### The outward shift of the neighbours, defect formation energy and maximum shift of a host atom of point defects in crystals that contain calcium

Using UPET 0.3.1 with PET-MAD-S 1.6, the outward shift of the neighbours, defect formation energy and maximum shift of a host atom were calculated for 13 point defects in crystals that contain calcium, and the table below gives the values.

| crystal | crystal structure | defect | mean outward shift of neighbours (Å) | defect formation energy (eV) | max. shift of a host atom (Å) |
|---|---|---|---|---|---|
| Ca2MgCdI2N2 | Cmm2 | Mg-on-Ca antisite, cell of 32 atoms | -0.16 | 0.9 | 0.16 |
| CaRuN2 | R3m | Ca vacancy, cell of 27 atoms | -0.15 | 2.6 | 0.33 |
| CaZn4CdGe2 | R-3m | Ge vacancy, cell of 31 atoms | -0.14 | 0.9 | 0.19 |
| CaZrPt6B | P4mm | B vacancy, cell of 35 atoms | -0.13 | 1.3 | 0.55 |
| BaCaAu2Sb2 | P-3m1 | Au vacancy, cell of 23 atoms | -0.12 | 0.9 | 0.13 |
| CaAg2P2 | I4/mmm | Ag vacancy, cell of 24 atoms | -0.09 | -0.2 | 0.13 |
| CaNbPd6 | P4/mmm | Ca vacancy, cell of 31 atoms | -0.08 | 3.0 | 0.17 |
| Ca3Zn2Cu2P4 | P-3m1 | P vacancy (3-fold site), cell of 32 atoms | -0.06 | 4.1 | 0.06 |
| CaAl2 | cubic Laves | Al-on-Ca antisite, cell of 24 atoms | -0.04 | 0.7 | 0.12 |
| CaPd2Si2 | I4/mmm | Pd vacancy, cell of 24 atoms | -0.04 | 2.1 | 0.07 |
| CaTiB4C4 | P4/m | Ti vacancy, cell of 39 atoms | 0.03 | 2.7 | 0.08 |
| Ca3SnO | Pm-3m | Sn vacancy, cell of 34 atoms | 0.03 | 4.0 | 0.04 |
| Ca2Y2As2C | P-6m2 | Ca-on-Y antisite (3-fold site), cell of 28 atoms | 0.11 | 1.3 | 0.11 |

A tendency can be seen for the maximum shift of a host atom to be smaller in crystals whose outward shift of the neighbours is larger. Against this trend, the B vacancy in CaZrPt6B has a larger outward shift of the neighbours than the Mg-on-Ca antisite in Ca2MgCdI2N2 (-0.13 Å and -0.16 Å), but a maximum shift of a host atom that is larger, 0.55 Å as opposed to 0.16 Å. The maximum shift of a host atom spans from 0.04 Å for the Sn vacancy in Ca3SnO up to 0.55 Å for the B vacancy in CaZrPt6B. The defects are neutral, and their energies are for atoms exchanged with the pure elements.